**Summary of density of states near the Fermi level, mean nearest-neighbour distance, layer spacing and work function for sheets that contain hafnium**

The density of states near the Fermi level, mean nearest-neighbour distance, layer spacing and work function of 13 sheets that contain hafnium were calculated with VASP 6.6.1 at the PBE+D3(BJ) level and are collected in the table.

| crystal | form | DOS within 0.2 eV of the Fermi level (states/eV per atom) | mean nearest-neighbour distance (Å) | layer spacing (Å) | work function (eV) |
|---|---|---|---|---|---|
| ZrHfNbTe6 | 2 layers | 0.535 | 2.8373 | 6.5947 | 4.674 |
| HfTeS | 4 layers | 0.225 | 2.6479 | 6.2557 | 5.256 |
| HfTe2 | 5 layers | 0.287 | 2.8718 | 6.5989 | 4.740 |
| Hf2VSe6 | 2 layers | 0.468 | 2.5840 | 6.0309 | 5.428 |
| HfNbS4 | 2 layers | 0.409 | 2.4866 | 5.7542 | 5.374 |
| HfSnSe4 | 2 layers | 0.223 | 2.6860 | 6.1289 | 5.799 |
| HfMoS4 | 2 layers | 0.513 | 2.4442 | 5.9187 | 6.151 |
| ZrHfVTe6 | 2 layers | 0.554 | 2.7983 | 6.5951 | 4.872 |
| HfTaSe4 | 3 layers | 0.381 | 2.6138 | 6.1046 | 4.840 |
| HfTaSn2S8 | 2 layers | 0.149 | 2.5076 | 5.7807 | 5.727 |
| Hf3TaSe7S | 2 layers | 0.317 | 2.5852 | 6.0720 | 4.982 |
| HfNbSe4 | 3 layers | 0.428 | 2.6182 | 6.0784 | 5.009 |
| HfTeSe | parallel, Te over Se | 0.214 | 2.7353 | 7.0378 | 4.822 |

The mean nearest-neighbour distance generally runs against the work function: where one is larger, the other is usually smaller. One exception is HfSnSe4, whose work function of 5.799 eV is larger than the 4.982 eV of Hf3TaSe7S, whilst its mean nearest-neighbour distance, 2.6860 Å, is larger than 2.5852 Å.

At the top end, HfMoS4 reaches a work function of 6.151 eV, and at the bottom end ZrHfNbTe6 has 4.674 eV. The 5 crystals that contain tellurium have a mean work function of 4.873 eV, against 5.414 eV for the rest.